The table below lists 13 films with (001) faces that contain platinum with their mean nearest-neighbour distance and surface energy, all calculated with EAM in LAMMPS 22 Jul 2025.

```
crystal        crystal structure    film  mean nearest-neighbour distance (Å)  surface energy (J/m²)
Fe2CoPt(001)                Cmcm   4.1 Å                                 2.47                  2.315
Co3Ni2Pt(001)           I4_1/amd  21.0 Å                                 2.50                  2.038
CoNiPt(001)                 P2/m  12.8 Å                                 2.51                  2.563
Ni3CuPt2(001)               P2/m  18.7 Å                                 2.52                  2.569
Al2Cu2Pt(001)               C2/m   8.9 Å                                 2.58                  1.694
Pt2Mo(001)                  Immm  12.4 Å                                 2.68                  2.280
Au8Pt(001)                I4/mmm   4.1 Å                                 2.69                  1.117
AuPt3(001)                  C2/c   4.6 Å                                 2.70                  1.053
Pd2Pt3(001)                 C2/m   8.7 Å                                 2.71                  2.033
Pd3Pt2(001)                 Immm  20.9 Å                                 2.71                  1.759
Pt(001)                      fcc  11.8 Å                                 2.71                  1.651
Ag2Pt3(001)                 C2/m   9.0 Å                                 2.72                  1.480
Pd2Pt(001)                I4/mmm  11.9 Å                                 2.73                  1.390
```

The surface energy and the mean nearest-neighbour distance tend to move in opposite directions in this table. The trend breaks for Pd2Pt3(001) and Au8Pt(001). Although Pd2Pt3(001) has the higher surface energy of the two (2.033 J/m² and 1.117 J/m²), its mean nearest-neighbour distance is larger, at 2.71 Å against 2.69 Å. Ag2Pt3(001) and AuPt3(001) are another exception: Ag2Pt3(001) has the higher surface energy (1.480 J/m² against 1.053 J/m²), yet its mean nearest-neighbour distance is larger, at 2.72 Å compared with 2.70 Å for AuPt3(001). Averaged over the 3 entries that contain nickel, the surface energy is 2.390 J/m². The remaining crystals average 1.677 J/m². Of all entries, Ni3CuPt2(001) has the highest surface energy (2.569 J/m²), while the surface energy of AuPt3(001) is lowest (1.053 J/m²).